## Results for films with (001) faces that contain titanium: work function and density of states near the Fermi level

Each row is one of 11 films with (001) faces that contain titanium. The columns hold the work function and density of states near the Fermi level. We calculated them in VASP with PBE. The crystal structures were relaxed beforehand with a different method, PBEsol.

```
crystal          crystal structure                     film  work function (eV)  DOS within 0.2 eV of the Fermi level (states/eV per atom)
Ti2NbN3(001)                I4/mmm                    6.4 Å                3.02                                                       0.35
TiSiGe(001)                   C2/c                    8.6 Å                3.86                                                       0.86
TiPdSi2(001)                P2_1/m                   13.7 Å                4.88                                                       0.56
Ti3Sn(001)                    Cmcm                    9.4 Å                4.27                                                       1.37
ZrTiSiGe(001)               P2_1/m                   13.6 Å                2.82                                                       0.70
TiAu4(001)                    I4/m                    7.9 Å                4.50                                                       0.64
TiN(001)                 rock salt                   10.5 Å                2.87                                                       0.42
TiSi(001)                     Pnma                    5.0 Å                4.31                                                       1.23
Ti2Pd3(001)                   Cmcm                    9.1 Å                4.34                                                       0.91
Ti3Mo2Ge10(001)                  –  11 Å, Mo at the surface                4.46                                                       0.73
Ti(001)                        fcc                    8.1 Å                4.06                                                       1.80
```

Sort the crystals by the density of states near the Fermi level, and the work function shows no clear pattern. The work function spans a range from 2.82 eV for ZrTiSiGe(001) to 4.88 eV for TiPdSi2(001).